**A table of surface energy and mean nearest-neighbour distance for films that contain nickel**

Here we have 9 films that contain nickel, and for each one the table lists the surface energy and mean nearest-neighbour distance, all calculated with PBE in the unnamed code.

```
crystal           crystal structure    film  surface energy (J/m²)  mean nearest-neighbour distance (Å)
NiAs(11-20)               NiAs type   7.3 Å                   0.88                                 2.35
TiAl2Ni(100)                 I4/mmm   6.5 Å                   1.29                                 2.58
NiPtGe2(010)                 Pmn2_1  11.2 Å                   1.47                                 2.45
Al2Ni3Cu3(11-20)               R-3m   4.1 Å                   1.63                                 2.44
HfTiNi2Sn2(110)              Pmn2_1   7.6 Å                   1.98                                 2.52
NiPt(110)                    P4/mmm  11.5 Å                   2.03                                 2.61
MnFeNi(110)                    I4mm   6.9 Å                   2.12                                 2.41
FeNi(101)                    P4/mmm   8.2 Å                   2.16                                 2.48
NiRu3(110)                   Cmc2_1   4.5 Å                   2.95                                 2.46
```

Nothing in the table has a mean nearest-neighbour distance above that of NiPt(110), 2.61 Å, or below that of NiAs(11-20), 2.35 Å. As for surface energy and mean nearest-neighbour distance, I can't see a clear link between them in these numbers.